A table of crystals that contain oxygen with densities of states near the Fermi level

The densities of states near the Fermi level below are computed values. We got them with AM05 in SIESTA 5.4.2, for 17 crystals that contain oxygen. Structures first, then these numbers. The structures were relaxed with PBE. One column doesn't come from the calculations: the mean atomic mass. You get that from the formula.

| crystal | structure | mean atomic mass (u) | DOS within 0.2 eV of the Fermi level (states/eV per atom) |
|---|---|---|---|
| BaCaRu2O6 | Amm2 | 48 | 0.571 |
| Ca2TaRuO6 | I4/m | 46 | 0.405 |
| CoPO3 | P4mm | 28 | 0.664 |
| BaFe2PbO6 | P4/mmm | 55 | 0.232 |
| Zr3O | R-3c | 72 | 0.439 |
| V3MoO6 | R3 | 34 | 0.341 |
| BaCaNb2O6 | Amm2 | 46 | 0.256 |
| MnBiO3 | R3m | 62 | 0.132 |
| RuBiO3 | R3m | 72 | 0.669 |
| BaLaNi2O6 | P4/mmm | 49 | 0.875 |
| NbVO4 | Cmmm | 35 | 0.615 |
| ZrNbPb2O6 | Fm-3m | 69 | 0.373 |
| La2AlRuO6 | I4/m | 50 | 0.457 |
| LaTiRuSnO6 | F-43m | 50 | 0.400 |
| Mg2ZnCuO4 | P4mm | 30 | 0.400 |
| TiBiO3 | R3m | 61 | 0.645 |
| CoAsO3 | P4mm | 36 | 0.589 |

Which crystal has the highest density of states near the Fermi level? That's BaLaNi2O6, at 0.875 states/eV per atom. The lowest belongs to MnBiO3, at 0.132 states/eV per atom. What about the mean atomic mass and the density of states near the Fermi level? In this table I don't see a clear link between them. MnBiO3 and TiBiO3 have nearly equal mean atomic masses, 62 u and 61 u. Their densities of states near the Fermi level differ clearly, 0.132 states/eV per atom and 0.645 states/eV per atom.